What follows is a table of 12 zinc vacancies with their maximum shift of a host atom, outward shift of the neighbours and defect formation energy, each value calculated with SevenNet-0 in SevenNet.

```
crystal     crystal structure                                                                 defect  max. shift of a host atom (Å)  mean outward shift of neighbours (Å)  defect formation energy (eV)
MgZnO2                     Cm  Zn vacancy, +3% biaxial strain in the (11-20) plane, cell of 31 atoms                            0.5                                   0.4                          5.32
Mg2Zn2CdO5                R3m                             Zn vacancy (site 1 of 2), cell of 29 atoms                            0.4                                   0.3                          5.29
Mg2Zn3O5                  R3m                             Zn vacancy (site 2 of 3), cell of 29 atoms                            0.3                                   0.3                          5.42
Zn6CdO7                  C2/m                             Zn vacancy (site 2 of 3), cell of 41 atoms                            0.3                                   0.2                          3.01
Mg2ZnCuO4               P-6m2                                           Zn vacancy, cell of 31 atoms                            0.2                                   0.1                          2.78
ZnO                 rock salt                                           Zn vacancy, cell of 53 atoms                            0.1                                   0.1                          0.31
Mg7Zn                   P-6m2                                           Zn vacancy, cell of 47 atoms                            0.1                                   0.0                          0.65
Zn5CdTeSe5                 Cm                             Zn vacancy (site 3 of 5), cell of 35 atoms                            0.2                                  -0.1                          2.09
Zn2SeS                     Cm                             Zn vacancy (site 1 of 6), cell of 35 atoms                            0.2                                  -0.1                          2.31
TiZn                CsCl type                                           Zn vacancy, cell of 31 atoms                            0.1                                  -0.1                          1.50
Zn3Cd2Se4S                R3m                             Zn vacancy (site 1 of 3), cell of 29 atoms                            0.3                                  -0.1                          2.73
ZnGeAsP                   R3m                                           Zn vacancy, cell of 27 atoms                            0.3                                  -0.3                          2.20
```

The maximum shift of a host atom and the defect formation energy broadly go together here, so that a larger maximum shift of a host atom usually comes with a higher defect formation energy. The Zn vacancy in ZnGeAsP and the Zn vacancy in Mg2ZnCuO4 go against the trend. With a maximum shift of a host atom of 0.3 Å, the Zn vacancy in ZnGeAsP lies above the Zn vacancy in Mg2ZnCuO4 at 0.2 Å, while its defect formation energy is lower, at 2.20 eV against 2.78 eV. The 5 crystals that contain magnesium have a mean defect formation energy of 3.89 eV, while the others average 2.02 eV. The Zn vacancy in Mg2Zn3O5 comes out with the highest defect formation energy in the table (5.42 eV), and the Zn vacancy in ZnO with the lowest defect formation energy (0.31 eV).

All defects here are neutral, with energies given for atoms exchanged with the pure elements.